Results for crystals that contain selenium: bulk modulus, elastic constant C11, elastic constant C44 and band gap

The table lists bulk modulus, elastic constant C11, elastic constant C44 and band gap for 8 crystals that contain selenium, calculated with PBEsol in VASP 6.6.1. The band gaps here come from PBEsol, which usually gives smaller values than measurement.

| crystal | bulk modulus (GPa) | C11 (GPa) | C44 (GPa) | band gap (eV) |
|---|---|---|---|---|
| Rb2GaInSe4 (I-42m) | 23.08 | 40 | 10.3 | 1.9 |
| CaPbSe2 (R-3m) | 52.64 | 88 | 43.6 | 1.3 |
| RbAu3Se2 (P-3m1) | 15.76 | 31 | 11.8 | 1.1 |
| CaSe3C (R-3c) | 32.80 | 57 | 13.5 | 1.0 |
| B2SeC (I-42d) | 199.56 | 403 | 213.5 | 0.6 |
| Y4As2Se3 (P-6m2) | 60.48 | 102 | 16.3 | 0.0 |
| GaAgHg2Se4 (I-42m) | 55.60 | 69 | 23.0 | 0.0 |
| Zn3TeSe2 (P-3m1) | 75.66 | 118 | 37.8 | 0.0 |

The data show a tendency for band gap to decrease as bulk modulus increases: entries with a higher bulk modulus mostly have a smaller band gap. Compared with Y4As2Se3, B2SeC has a higher bulk modulus (199.56 GPa against 60.48 GPa) but a larger band gap (0.6 eV against 0.0 eV), contrary to the tendency.